Crystals of space group Pnnm: volume per atom and density of states near the Fermi level

Here are 17 crystals of space group Pnnm with their volume per atom and density of states near the Fermi level. The values come from PBE calculations run in Quantum ESPRESSO 7.5.

```json
[
  {"crystal": "CoTe2", "volume per atom (Å³)": 22.3, "DOS within 0.2 eV of the Fermi level (states/eV per atom)": 0.76},
  {"crystal": "CuAuSn2", "volume per atom (Å³)": 21.6, "DOS within 0.2 eV of the Fermi level (states/eV per atom)": 0.34},
  {"crystal": "CuAgSn2", "volume per atom (Å³)": 21.5, "DOS within 0.2 eV of the Fermi level (states/eV per atom)": 0.35},
  {"crystal": "CuPtSn2", "volume per atom (Å³)": 20.0, "DOS within 0.2 eV of the Fermi level (states/eV per atom)": 0.39},
  {"crystal": "CuPdSn2", "volume per atom (Å³)": 20.0, "DOS within 0.2 eV of the Fermi level (states/eV per atom)": 0.38},
  {"crystal": "NiCuSn2", "volume per atom (Å³)": 18.3, "DOS within 0.2 eV of the Fermi level (states/eV per atom)": 0.43},
  {"crystal": "PtGe2", "volume per atom (Å³)": 18.2, "DOS within 0.2 eV of the Fermi level (states/eV per atom)": 0.36},
  {"crystal": "CoCuSn2", "volume per atom (Å³)": 18.0, "DOS within 0.2 eV of the Fermi level (states/eV per atom)": 0.60},
  {"crystal": "Ag3Pd", "volume per atom (Å³)": 17.1, "DOS within 0.2 eV of the Fermi level (states/eV per atom)": 0.35},
  {"crystal": "CoAs2", "volume per atom (Å³)": 15.8, "DOS within 0.2 eV of the Fermi level (states/eV per atom)": 0.34},
  {"crystal": "MnS2", "volume per atom (Å³)": 14.2, "DOS within 0.2 eV of the Fermi level (states/eV per atom)": 0.30},
  {"crystal": "ZrMoN2", "volume per atom (Å³)": 11.2, "DOS within 0.2 eV of the Fermi level (states/eV per atom)": 0.47},
  {"crystal": "TaMoN2", "volume per atom (Å³)": 10.5, "DOS within 0.2 eV of the Fermi level (states/eV per atom)": 0.46},
  {"crystal": "RuMoN2", "volume per atom (Å³)": 9.9, "DOS within 0.2 eV of the Fermi level (states/eV per atom)": 0.78},
  {"crystal": "RuB4", "volume per atom (Å³)": 8.2, "DOS within 0.2 eV of the Fermi level (states/eV per atom)": 0.24},
  {"crystal": "CrB4", "volume per atom (Å³)": 7.4, "DOS within 0.2 eV of the Fermi level (states/eV per atom)": 0.09},
  {"crystal": "FeB4", "volume per atom (Å³)": 7.1, "DOS within 0.2 eV of the Fermi level (states/eV per atom)": 0.35}
]
```

Of all the crystals here, FeB4 has the smallest volume per atom, 7.1 Å³, and CoTe2 the largest, 22.3 Å³. Sorting by density of states near the Fermi level tells little about volume per atom. The two look unrelated in this set. For the 3 crystals that contain boron, the volume per atom averages 7.6 Å³. The others average 17.0 Å³. Expect the densities here to be slightly low: PBE usually puts volumes a bit above measured values.